This table holds c-axis Drude plasma energy and basal-plane phonon-limited resistivity at 300 K for 7 crystals of space group I4/mmm. The values come from PBEsol calculations run in the unnamed code.

```
crystal   c-axis Drude plasma energy (eV)  basal-plane phonon-limited resistivity at 300 K (μΩ cm)
In                                  10.64                                                        7
Nb2Mo                                7.11                                                        8
Au2Sn                                6.02                                                       10
HfNi2Si2                             6.56                                                       15
ZrNi2Si2                             6.34                                                       15
TaNi2Si2                             4.61                                                       30
NbNi2Si2                             4.32                                                       34
```

Of all entries, In has the highest c-axis Drude plasma energy (10.64 eV) and NbNi2Si2 the lowest c-axis Drude plasma energy (4.32 eV). In most pairs, the crystal with the higher basal-plane phonon-limited resistivity at 300 K has the lower c-axis Drude plasma energy.

Compare HfNi2Si2 with Au2Sn. With 15 μΩ cm, HfNi2Si2 has a higher basal-plane phonon-limited resistivity at 300 K than Au2Sn (10 μΩ cm), and still its c-axis Drude plasma energy of 6.56 eV is higher than that of Au2Sn, which is 6.02 eV. A mean c-axis Drude plasma energy of 5.46 eV holds for the 4 crystals that contain silicon, compared with 7.92 eV for the others.